For each of 14 films that contain lead, the surface energy, mean nearest-neighbour distance and band gap were calculated with r2SCAN+rVV10 using the unnamed code and are given in the table below.

| crystal | crystal structure | film | surface energy (J/m²) | mean nearest-neighbour distance (Å) | band gap (eV) |
|---|---|---|---|---|---|
| RbPb2AsBr2(11-20) | P-6m2 | 4.3 Å | 0.31 | 2.957 | 1.57 |
| Pb5Te3Se2(11-20) | R-3m | 4.5 Å | 0.34 | 2.926 | 1.52 |
| SnPb2Te2Se(10-10) | P-3m1 | 3.9 Å | 0.63 | 2.916 | 0.00 |
| PbS(110) | rock salt | 6.3 Å | 0.79 | 2.893 | 0.00 |
| CdPbTe2(11-20) | R-3m | 9.0 Å | 0.38 | 2.875 | 0.82 |
| PbSe(110) | rock salt | 8.8 Å | 0.45 | 2.852 | 1.34 |
| SnPb2Se3(11-20) | P-3m1 | 8.5 Å | 0.40 | 2.802 | 1.03 |
| Pb3SeS2(010) | Immm | 12.0 Å | 0.32 | 2.763 | 1.52 |
| PbSe2(100) | I4/mcm | 9.6 Å | 0.53 | 2.610 | 0.00 |
| CdPbSeS(11-20) | R3m | 4.2 Å | 0.39 | 2.575 | 1.96 |
| Si2Pb3C(100) | I-4m2 | 4.1 Å | 0.70 | 2.422 | 0.00 |
| PbO2(010) | Pbcn | 11.9 Å | 1.26 | 2.113 | 0.50 |
| MoPbO4(001) | I4_1/a | 12.3 Å | 0.47 | 1.893 | 2.81 |
| Si3PbC4(11-20) | P3m1 | 8.1 Å | 1.45 | 1.839 | 0.38 |

The surface energy and the band gap tend to move in opposite directions. Where the surface energy is higher, the band gap is mostly smaller. The tendency does not hold for MoPbO4(001) and CdPbTe2(11-20). Although MoPbO4(001) has the higher surface energy, 0.47 J/m² against 0.38 J/m², its band gap of 2.81 eV is larger than the 0.82 eV of CdPbTe2(11-20).